The table lists 10 point defects in crystals that contain platinum. For each, it gives the change in volume per atom, distance to the site's neighbours and density of states near the Fermi level. All values were calculated with BEEF-vdW in VASP 6.6.1.

```json
[
  {"crystal": "Pt2Sn3", "crystal structure": "P6_3/mmc", "defect": "16.7% Ga", "change in volume (%)": -3.6, "mean distance to neighbours (Å)": 3.0269, "DOS within 0.4 eV of the Fermi level (states/eV per atom)": 0.356},
  {"crystal": "PtSi", "crystal structure": "Pnma", "defect": "25% Cu", "change in volume (%)": -2.5, "mean distance to neighbours (Å)": 2.6509, "DOS within 0.4 eV of the Fermi level (states/eV per atom)": 0.300},
  {"crystal": "CuPt7", "crystal structure": "Fm-3m", "defect": "Ni-doped, cell of 32 atoms", "change in volume (%)": -1.0, "mean distance to neighbours (Å)": 2.7517, "DOS within 0.4 eV of the Fermi level (states/eV per atom)": 1.284},
  {"crystal": "AuPt", "crystal structure": "R-3m", "defect": "Ni-doped, cell of 32 atoms", "change in volume (%)": -0.7, "mean distance to neighbours (Å)": 2.8536, "DOS within 0.4 eV of the Fermi level (states/eV per atom)": 0.767},
  {"crystal": "AlPt2", "crystal structure": "Pnma", "defect": "6.25% Pd", "change in volume (%)": -0.1, "mean distance to neighbours (Å)": 2.8329, "DOS within 0.4 eV of the Fermi level (states/eV per atom)": 0.365},
  {"crystal": "Al3Pt2", "crystal structure": "P-3m1", "defect": "Zn-doped, cell of 45 atoms", "change in volume (%)": 0.1, "mean distance to neighbours (Å)": 2.8370, "DOS within 0.4 eV of the Fermi level (states/eV per atom)": 0.207},
  {"crystal": "Pt3Sn4", "crystal structure": "R-3m", "defect": "6.25% Pb", "change in volume (%)": 0.8, "mean distance to neighbours (Å)": 3.0115, "DOS within 0.4 eV of the Fermi level (states/eV per atom)": 0.372},
  {"crystal": "CoPtO2", "crystal structure": "R-3m", "defect": "14.3% Ag", "change in volume (%)": 1.0, "mean distance to neighbours (Å)": 2.1371, "DOS within 0.4 eV of the Fermi level (states/eV per atom)": 0.265},
  {"crystal": "PtSn2", "crystal structure": "fluorite", "defect": "Au-doped, cell of 24 atoms", "change in volume (%)": 1.7, "mean distance to neighbours (Å)": 2.9318, "DOS within 0.4 eV of the Fermi level (states/eV per atom)": 0.428},
  {"crystal": "Al2Pt", "crystal structure": "antifluorite", "defect": "Hg-doped, cell of 24 atoms", "change in volume (%)": 2.3, "mean distance to neighbours (Å)": 2.7339, "DOS within 0.4 eV of the Fermi level (states/eV per atom)": 0.392}
]
```

The density of states near the Fermi level and the distance to the site's neighbours show no clear relation in this table.